For 11 crystals of space group Pm that contain sulfur, the following table gives the band gap and formation energy as calculated with PBE in GPAW 26.7.0. Unlike the other columns, the mean atomic mass needs no calculation: it comes straight from the formula.

| crystal | mean atomic mass (u) | band gap (eV) | formation energy (eV/atom) |
|---|---|---|---|
| Mg6AlB3S12 | 26.8 | 2.07 | −1.02 |
| Mg2Zn2SeS3 | 44.3 | 1.96 | −1.06 |
| MgZn2CdS4 | 49.5 | 1.85 | −0.91 |
| BaTiSO2 | 49.9 | 1.75 | −2.51 |
| Mg5ZnSe5S | 51.2 | 2.19 | −1.17 |
| Nb2FeCoS2 | 60.8 | 0.00 | −0.42 |
| Ba5Sr3Zn4S12 | 66.5 | 2.19 | −1.68 |
| Co2Sb2SO | 68.2 | 0.00 | −0.33 |
| Cd3HgS4 | 83.3 | 0.65 | −0.54 |
| Zn2Pb2Se3S | 101.8 | 0.38 | −0.47 |
| Pb8Te3Se3S2 | 146.3 | 0.73 | −0.40 |

The 4 crystals that contain magnesium have a mean band gap of 2.02 eV. The others average 0.81 eV. The formation energy and the band gap mostly pull in opposite directions here: a higher formation energy usually comes with a smaller band gap. Not all crystals follow this pattern. The formation energy is higher for Mg6AlB3S12 (−1.02 eV/atom) than for BaTiSO2 (−2.51 eV/atom), whereas the band gap of Mg6AlB3S12 (2.07 eV) is larger than that of BaTiSO2 (1.75 eV). Pb8Te3Se3S2 is a further exception. Its formation energy is higher than that of Zn2Pb2Se3S (−0.40 eV/atom against −0.47 eV/atom), yet its band gap is larger than that of Zn2Pb2Se3S (0.73 eV against 0.38 eV).